Change in volume per atom, distance to the site's neighbours and substitution energy for a set of point defects in crystals that contain germanium

Listed below are 11 point defects in crystals that contain germanium, each with its change in volume per atom, distance to the site's neighbours and substitution energy, all calculated with PET-OMAD-S as implemented in UPET.

```
crystal     crystal structure                                                               defect  change in volume (%)  mean distance to neighbours (Å)  substitution energy (eV)
Ge3Sn3N8                 Imm2                                           Bi-doped, cell of 28 atoms                  4.17                           2.1986                      1.94
SiGe9                     I-4                                            P-doped, cell of 40 atoms                  0.06                           2.4091                      0.25
Ge3Sn                    Fmm2                                           Ga-doped, cell of 32 atoms                 -1.57                           2.4699                     -0.13
CaBe2Ge2               P4/nmm                                           In-doped, cell of 30 atoms                  1.82                           2.5180                      1.25
CdGeAs2                 I-42d                                           Sn-doped, cell of 32 atoms                  1.43                           2.6042                     -0.06
Si4GeSn3                P-43m                                           Sb-doped, cell of 32 atoms                  1.67                           2.6347                      0.53
ZnCu2GeTe4                I-4                                           Ga-doped, cell of 40 atoms                 -0.27                           2.6349                     -0.74
Co4SiGe3                   R3                                           Sb-doped, cell of 32 atoms                  2.69                           2.6909                      2.01
CdCu2GeTe4              I-42m                                           Bi-doped, cell of 32 atoms                  0.34                           2.6916                      1.03
Ti2SiGe                  P2/m  Zn-doped, +1.5% biaxial strain in the (001) plane, cell of 24 atoms                 -0.45                           2.7822                      0.32
Ge2SnTe2Se               P3m1                                           As-doped, cell of 24 atoms                 -1.49                           2.8282                      0.73
```

The substitution energy and the change in volume per atom rise together in most cases, though not in every pair of crystals. As-doped Ge2SnTe2Se departs from this trend. Its substitution energy is higher than that of Sn-doped CdGeAs2 (0.73 eV against -0.06 eV), yet its change in volume per atom is smaller (-1.49 % against 1.43 %). The change in volume per atom ranges from -1.57 % for Ga-doped Ge3Sn to 4.17 % for Bi-doped Ge3Sn3N8. These defects are neutral. In each case the energy is for atoms exchanged with the pure elements.